In the following table, 9 point defects in crystals that contain tin are compared by their density of states near the Fermi level, change in volume per atom and distance to the site's neighbours, each value calculated with PBE+D3 in CP2K.

```
crystal,crystal structure,defect,DOS within 0.4 eV of the Fermi level (states/eV per atom),change in volume (%),mean distance to neighbours (Å)
CdSn5O6,Pmm2,"Bi-doped, cell of 24 atoms",0.1,-1.06,2.28
Si3Ge4Sn2C,Imm2,12.5% Bi,0.1,3.88,2.66
SnO,P4/nmm,"25% N, +1.6% biaxial strain in the (001) plane",0.2,-1.96,2.20
Ge2SnPb,Pmm2,25% In,0.2,-1.03,2.80
Sn4Te3Se2S3,Pm,"Cl-doped, cell of 24 atoms",0.3,0.47,2.89
Sn2TeSeS2,P3m1,"Sb-doped, −0.75% biaxial strain in the (0001) plane, cell of 24 atoms",0.3,2.92,2.88
Sn2TeSe2S,P3m1,"Sb-doped, −1% biaxial strain in the (0001) plane, cell of 24 atoms",0.3,0.12,3.01
Cu5Sn2Te7,C2,20% In,0.3,7.66,2.85
AuSn4,Ccce,16.7% Ag,0.4,0.39,2.93
```

Sb-doped Sn2TeSe2S has the largest distance to the site's neighbours in the table, 3.01 Å, and SnO with 25% N the smallest distance to the site's neighbours, 2.20 Å. Where the distance to the site's neighbours is larger, the density of states near the Fermi level is mostly higher too. An exception to the tendency is found in Si3Ge4Sn2C with 12.5% Bi and SnO with 25% N, where the distance to the site's neighbours is larger for Si3Ge4Sn2C with 12.5% Bi (2.66 Å versus 2.20 Å) while the density of states near the Fermi level of Si3Ge4Sn2C with 12.5% Bi is lower (0.1 states/eV per atom versus 0.2 states/eV per atom).